Crystals of space group R-3m that contain oxygen: mean nearest-neighbour distance, density and minimum optical phonon frequency

For 10 crystals of space group R-3m that contain oxygen we compute the mean nearest-neighbour distance, density and minimum optical phonon frequency with rigid-ion Morse, using LAMMPS 22 Jul 2025, and collect the results in the table below.

| crystal | mean nearest-neighbour distance (Å) | density (g/cm³) | min. optical phonon at Γ (cm⁻¹) |
|---|---|---|---|
| BaGeO3 | 2.062 | 6.504 | 86 |
| SrZn3O4 | 2.170 | 6.754 | 95 |
| Mg3ZnSn2O8 | 1.972 | 5.192 | 137 |
| CaMgO2 | 2.226 | 3.466 | 194 |
| Zn2Ni3O5 | 2.090 | 7.030 | 101 |
| SrCa3O4 | 2.417 | 3.925 | 113 |
| Mg4ZnO5 | 2.111 | 4.271 | 113 |
| Zr3GeO8 | 2.114 | 6.226 | -163 |
| Mg3ZnGe2O8 | 1.840 | 4.745 | 166 |
| Mg3ZnSi2O8 | 1.766 | 3.983 | 170 |

Crystals with a higher minimum optical phonon frequency mostly have a lower density. One exception concerns Zn2Ni3O5 and Zr3GeO8: Zn2Ni3O5 has the higher minimum optical phonon frequency, 101 cm⁻¹ compared with -163 cm⁻¹, but its density, 7.030 g/cm³, is higher than the 6.226 g/cm³ of Zr3GeO8. We see a steady fall in the minimum optical phonon frequency when a single element moves down its group: Mg3ZnSi2O8 170 cm⁻¹, Mg3ZnGe2O8 166 cm⁻¹, Mg3ZnSn2O8 137 cm⁻¹. We follow the usual convention and print imaginary phonon frequencies as negative values. Any such value tells us that the structure is unstable as it stands.